Here we turn to 9 crystals that contain tin. Their density, formation energy and volume per atom, as listed in the table, come from calculations with r2SCAN+D3(BJ)-ATM performed in the unnamed code. Strictly speaking, the mean atomic mass is not an outcome of the calculations but a consequence of the composition given by the formula.

| crystal | structure | density (g/cm³) | formation energy (eV/atom) | mean atomic mass (u) | volume per atom (Å³) |
|---|---|---|---|---|---|
| AuSn | NiAs type | 11.53 | -0.1409 | 157.84 | 22.73 |
| InAu2Sn | P-3m1 | 11.71 | -0.2193 | 156.87 | 22.24 |
| InAu2Sn | P-6m2 | 11.73 | -0.2198 | 156.87 | 22.20 |
| ZrSnTe4 | P2/m | 6.11 | -0.5652 | 120.06 | 32.63 |
| CeSnO4 | P4/mmm | 7.34 | -2.5639 | 53.80 | 12.17 |
| CeSnO4 | P4/nmm | 7.38 | -2.6112 | 53.80 | 12.11 |
| SnO2 | fluorite | 7.74 | -1.6445 | 50.24 | 10.78 |
| SnO2 | P3_221 | 5.20 | -1.4741 | 50.24 | 16.05 |
| VSnS4 | P-3m1 | 4.01 | -0.7656 | 49.65 | 20.56 |

- The highest density in the table, 11.73 g/cm³, belongs to InAu2Sn (P-6m2), whereas VSnS4 has the lowest, 4.01 g/cm³.
- Where the mean atomic mass is higher, the density is usually higher too.
- A comparison of ZrSnTe4 with SnO2 (fluorite) runs the other way. With 120.06 u against 50.24 u, the mean atomic mass of ZrSnTe4 is higher, while its density, 6.11 g/cm³ against 7.74 g/cm³, is lower.
- Why ZrSnTe4 is less dense than SnO2 (fluorite) despite its heavier atoms follows from the volumes per atom, 32.63 Å³ and 10.78 Å³. Density equals mean atomic mass over volume per atom, and the greater volume in ZrSnTe4 outweighs the greater mass.
- Of the crystals listed, 3 contain gold. Their mean density is 11.66 g/cm³, against 6.30 g/cm³ for the remainder.
- Despite an almost equal mean atomic mass, 50.24 u for SnO2 (fluorite) and 49.65 u for VSnS4, the two crystals show a distinctly different density: 7.74 g/cm³ and 4.01 g/cm³, respectively.